# Maximum atomic spin moment and gap between filled and empty levels of point defects in crystals that contain sulfur

For 13 point defects in crystals that contain sulfur, the maximum atomic spin moment and gap between filled and empty levels were calculated with LAK using VASP, and the results are given below. All calculations use crystal structures relaxed previously with PBE.

```
crystal,crystal structure,defect,max. spin moment of an atom (μB),gap between filled and empty levels (eV)
MnS,R-3m,"S vacancy, cell of 27 atoms",4.38,1.4
FeS2,Pnnm,"Fe-on-S antisite, +2% biaxial strain in the (001) plane, cell of 24 atoms",3.02,0.4
CuAgS,Cmcm,"Ni-doped, cell of 24 atoms",0.82,0.1
Ba4In2Te2S5,P4/mbm,"In vacancy, cell of 25 atoms",0.43,0.5
GeSnS4,–,"Ge vacancy, sheet, cell of 23 atoms",0.42,1.1
GaInS3,Cm,25% Cd,0.40,0.7
CoSbS,P2_13,"S-on-Co antisite, cell of 24 atoms",0.33,0.0
InTlP2S7,C2,25% Ge,0.33,1.0
CsLaS2,R-3m,"Sb-doped, cell of 28 atoms",0.28,0.6
KBiS2,R-3m,"Bi vacancy, cell of 27 atoms",0.15,0.0
Pt4SeS7,–,"Br-doped, sheet, cell of 36 atoms",0.12,0.0
Cs2Na2TeS,P4mm,"Cs vacancy (14-fold site), cell of 23 atoms",0.12,0.0
AgGaS2,I-42d,"Ag vacancy, cell of 31 atoms",0.05,0.0
```

Where the maximum atomic spin moment is larger, the gap between filled and empty levels is mostly larger too. Ni-doped CuAgS departs from this pattern relative to InTlP2S7 with 25% Ge. Its maximum atomic spin moment is larger, 0.82 μB against 0.33 μB, while its gap between filled and empty levels is smaller, 0.1 eV against 1.0 eV. The Fe-on-S antisite in FeS2 compared with the Ge vacancy in GeSnS4 gives a second exception. Its maximum atomic spin moment is larger (3.02 μB against 0.42 μB), and its gap between filled and empty levels is nevertheless smaller (0.4 eV against 1.1 eV).